# Crystals that contain potassium: minimum direct gaps

This table covers 9 crystals that contain potassium. Listed are minimum direct gaps, calculated at the GLLB-SC level with GPAW. All structures had been relaxed with PBE before these calculations. The mean atomic mass needs no calculation. It is fixed by the formula. Some of these crystals exist only on paper. Calculations of this kind cannot show whether all of them can be made.

```
crystal	structure	mean atomic mass (u)	minimum direct gap (eV)
K2PtC2	P-3m1	59.46	2.5
KIO4	I4_1/a	38.33	5.3
KTaSO2	P4/mmm	56.82	2.2
KSbN2O8	R-3	26.41	4.3
KNaF2	R-3m	25.02	12.1
KCaCO3F	P-6m2	22.60	8.8
K2CuBiBr6	Fm-3m	83.01	2.9
K2PdC2	P-3m1	41.73	3.3
KBiS2	R-3m	78.05	3.2
```

Crystals with a larger minimum direct gap mostly have a lower mean atomic mass. K2CuBiBr6 and KTaSO2 do not fit this pattern. Minimum direct gap is larger for K2CuBiBr6 (2.9 eV against 2.2 eV), while its mean atomic mass is higher (83.01 u against 56.82 u). The largest minimum direct gap in the table belongs to KNaF2 at 12.1 eV, the smallest to KTaSO2 at 2.2 eV.